**Calculated surface energy, electron affinity and ionisation energy of films that contain nitrogen**

We begin with a table of 11 films that contain nitrogen and their surface energy, electron affinity and ionisation energy. The values come from calculations with PBE, carried out in GPAW.

```
crystal          crystal structure    film  surface energy (J/m²)  electron affinity (eV)  ionisation energy (eV)
Sc2Al2InN5(110)               C2/m   8.8 Å                  1.921                     2.8                    3.45
AlN(10-10)                P6_3/mmc  14.3 Å                  1.839                     2.8                    4.61
Ta2Nb3N5(100)                   C2   5.2 Å                  3.010                     3.2                    3.35
MgGeN2(010)                 Pna2_1  13.3 Å                  1.652                     3.3                    5.49
AlWN2(11-20)                  P3m1   6.0 Å                  1.252                     3.5                    3.83
InAlN2(11-20)                 P3m1  10.0 Å                  1.287                     4.3                    5.28
InBPN(11-20)                   R3m   6.8 Å                  0.833                     4.4                    4.93
B2PN(11-20)                   P3m1   5.8 Å                 -0.522                     4.4                    5.28
AlIn2N3(100)                Cmc2_1   5.1 Å                  1.506                     4.5                    4.78
CdSiN2(11-20)                  R3m   9.5 Å                  0.250                     4.7                    5.02
B2AsN(010)                    C2/m   5.2 Å                  0.712                     5.0                    5.24
```

The surface energy of Ta2Nb3N5(100), 3.010 J/m², is the highest in the table, while that of B2PN(11-20), -0.522 J/m², is the lowest. Crystals with a higher surface energy tend to have a smaller electron affinity. AlIn2N3(100) and AlWN2(11-20) are one example that goes against this tendency. AlIn2N3(100) has the higher surface energy (1.506 J/m² against 1.252 J/m²), but its electron affinity is larger: 4.5 eV against 3.5 eV. If we take the 3 crystals that contain boron, their mean surface energy is 0.341 J/m². For the remaining crystals it is 1.590 J/m².